The table lists the lattice parameter a, density and degree of spin polarisation near the Fermi level of 6 crystals with the rock-salt structure, calculated with r2SCAN in the unnamed code.

```
crystal,a (Å),density (g/cm³),degree of spin polarisation (%)
CrN,4.183,6.0,72.4
FeO,4.264,6.2,99.8
NiCl,4.948,5.2,100.0
NdS,5.777,6.1,73.6
NdSe,6.016,6.8,79.9
NdTe,6.433,6.8,84.5
```

Splitting the table by whether the crystals contain neodymium gives a mean density of 6.6 g/cm³ for those 3 and 5.8 g/cm³ for the others. In general, the density increases with the lattice parameter a, though not in every case. The trend does not always hold. NiCl has a larger lattice parameter a than CrN (4.948 Å against 4.183 Å), yet its density is lower: 5.2 g/cm³ compared with 6.0 g/cm³.